## Calculated minimum direct gaps for crystals that contain barium

The unnamed code was used to calculate the minimum direct gaps of 14 crystals that contain barium with HSEsol, and the results were entered in the table. The geometries used here came from an earlier relaxation with PBEsol. The column of mean atomic masses was obtained from the formulas, not from the calculations.

\begin{tabular}{lrrr}
\hline
crystal & structure & minimum direct gap (eV) & mean atomic mass (u) \\
\hline
Ba2ZrTiO6 & Fm-3m & 3.86 & 51 \\
Ba2AlSbO6 & P4/mmm & 2.27 & 52 \\
BaTiO3 & P6\_3/mmc & 3.28 & 47 \\
BaTiO3 & cubic perovskite & 3.25 & 47 \\
Ba2Zn3As2O2 & I4/mmm & 1.08 & 73 \\
Ba2SrHf3O9 & Pmm2 & 5.35 & 69 \\
Ba2Ca3As2O2 & I4/mmm & 1.86 & 64 \\
Ba3Y2O6 & I4/mmm & 3.99 & 62 \\
BaZrO3 & P6\_3/mmc & 4.62 & 55 \\
Ba2ZrHfO6 & Fm-3m & 4.87 & 64 \\
Ba2SrZr3O9 & Pmm2 & 5.02 & 52 \\
K5Ba2Sb3 & I4/mmm & 1.05 & 84 \\
Ba2ScNbO6 & P4/mmm & 1.94 & 51 \\
Ba2TiSnO6 & Pmm2 & 4.12 & 54 \\
\hline
\end{tabular}

The mean atomic mass of a crystal here gave no useful indication of its minimum direct gap.